Computed longitudinal speed of sound, volume per atom and Poisson's ratio of selected crystals that contain actinium

For 10 crystals that contain actinium, the table lists longitudinal speed of sound, volume per atom and Poisson's ratio as calculated at the PET-OMat-S level in UPET.

| crystal | longitudinal speed of sound (km/s) | volume per atom (Å³) | Poisson's ratio |
|---|---|---|---|
| Ac3La (Cu3Au type) | 2.080 | 43.0 | 0.340 |
| AcLa (P4/mmm) | 2.220 | 40.9 | 0.312 |
| AcLa3 (Cu3Au type) | 2.251 | 38.9 | 0.294 |
| Ac2ZnPb (Heusler) | 2.422 | 33.5 | 0.348 |
| Ac2ZnHg (Heusler) | 2.533 | 31.7 | 0.337 |
| Ac4MgHgGe2 (R-3m) | 2.672 | 31.6 | 0.358 |
| Ac4CdHgGe2 (R-3m) | 2.680 | 31.5 | 0.366 |
| Ac4CuHgGe2 (R-3m) | 2.776 | 29.9 | 0.349 |
| Ac2ZnSn (Heusler) | 2.784 | 32.3 | 0.326 |
| Ac2ZnGe (Heusler) | 2.954 | 29.5 | 0.293 |

On the whole, the volume per atom falls as the longitudinal speed of sound rises, though not for every pair. Ac2ZnSn and Ac4MgHgGe2 go against this: Ac2ZnSn has the higher longitudinal speed of sound of the two (2.784 km/s against 2.672 km/s), yet its volume per atom is larger (32.3 Å³ against 31.6 Å³). The volume per atom is largest for Ac3La and smallest for Ac2ZnGe. Some of these crystals exist only on paper, and calculations of this kind do not show which of them can be made.